**Calculated surface energy and mean nearest-neighbour distance of films with (10-10) faces**

The following table gives calculated values for 9 films with (10-10) faces. The surface energy and mean nearest-neighbour distance were computed with PET-OMat-S, and all runs were performed with UPET.

```
crystal          crystal structure    film  surface energy (J/m²)  mean nearest-neighbour distance (Å)
RbMnBr3(10-10)            P6_3/mmc  13.2 Å                   0.05                                2.878
ZnSe(10-10)               wurtzite   6.9 Å                   0.26                                2.407
NiBi(10-10)              NiAs type   3.6 Å                   0.63                                2.631
Al(10-10)                      hcp   4.9 Å                   0.73                                2.778
HfSi(10-10)              NiAs type  12.9 Å                   1.29                                2.686
CoNi2Si6(10-10)              P-3m1  13.1 Å                   1.47                                2.297
TiSiC2(10-10)               P6_3mc   5.5 Å                   1.53                                1.866
ScInN2(10-10)                 R-3m   4.7 Å                   2.12                                2.118
Ta5NbN6(10-10)               P-62m   4.5 Å                   2.78                                1.996
```

Among all entries, the mean nearest-neighbour distance is largest for RbMnBr3(10-10), with 2.878 Å, and smallest for TiSiC2(10-10), with 1.866 Å. A higher surface energy is, for the most part, accompanied by a smaller mean nearest-neighbour distance. The comparison of Al(10-10) with ZnSe(10-10) runs against this tendency. Although the surface energy of Al(10-10) is higher, at 0.73 J/m² compared with 0.26 J/m², its mean nearest-neighbour distance of 2.778 Å is larger than the 2.407 Å of ZnSe(10-10).